The table below lists the density, volume per atom and Young's modulus of 9 crystals of three elements, all calculated with PET-MAD-S 1.6 in UPET 0.3.1.

```
crystal          density (g/cm³)  volume per atom (Å³)  Young's modulus (GPa)
NaMgF3 (Pnma)                3.1                11.090                    117
Mg5Te4S (R3m)                3.5                31.291                     37
RbTe2Se6 (R-3m)              4.3                34.889                     12
Cu3SbS4 (P1)                 4.8                18.952                     46
Ca2PbF6 (P-3m1)              5.0                14.809                     87
TiWO5 (Pmn2_1)               5.7                13.085                    137
ZrCdN2 (R-3m)                7.5                12.757                    210
TaRuGe (P4/nmm)             12.3                16.024                    244
Pt2SiGe (Pmma)              13.2                15.447                    111
```

The Young's modulus is highest for TaRuGe, at 244 GPa, and lowest for RbTe2Se6, at 12 GPa. As a rule of thumb, a higher Young's modulus goes with a smaller volume per atom in this table, with some exceptions. TaRuGe and NaMgF3 go against this. Although TaRuGe has the higher Young's modulus of the two (244 GPa and 117 GPa), its volume per atom of 16.024 Å³ is larger than the 11.090 Å³ of NaMgF3.